### Results for point defects in crystals that contain magnesium: gap between filled and empty levels and defect formation energy

This table covers 11 point defects in crystals that contain magnesium. Their gap between filled and empty levels and defect formation energy come from r2SCAN calculations run in VASP.

```
crystal      crystal structure                                             defect  gap between filled and empty levels (eV)  defect formation energy (eV)
MgGa2O4                   Imma         Ga vacancy (4-fold site), cell of 27 atoms                                      0.00                         10.25
Mg2HfGeO6                   R3         Mg vacancy (site 2 of 2), cell of 39 atoms                                      0.05                          9.57
MgCdSe2                    R3m                Se-on-Mg antisite, cell of 28 atoms                                      1.54                          4.60
KMgBi                   P4/nmm                       Bi vacancy, cell of 23 atoms                                      0.00                          3.35
MgSn2Pb2Se5               Imm2  Se-on-Pb antisite (site 2 of 2), cell of 30 atoms                                      0.46                          2.07
MgZnSiO4                  Imma                   O interstitial, cell of 29 atoms                                      3.79                          1.61
Mg3Zn3SeS5                P3m1  Zn-on-Mg antisite (site 3 of 3), cell of 36 atoms                                      2.38                          1.37
MgMnCr4Se8               F-43m                  Cr interstitial, cell of 29 atoms                                      0.00                          1.29
MgCuO3                     R-3                        O vacancy, cell of 39 atoms                                      0.00                          0.38
MgScGaO4                   R3m                Sc-on-Mg antisite, cell of 28 atoms                                      0.00                         −0.02
MgZn2Cd3O6                P3m1  Zn-on-Cd antisite (site 3 of 3), cell of 48 atoms                                      0.50                         −1.11
```

No clear link between the defect formation energy and the gap between filled and empty levels appears in these data. A mean gap between filled and empty levels of 2.22 eV holds for the 3 crystals that contain zinc. The remaining ones average 0.26 eV.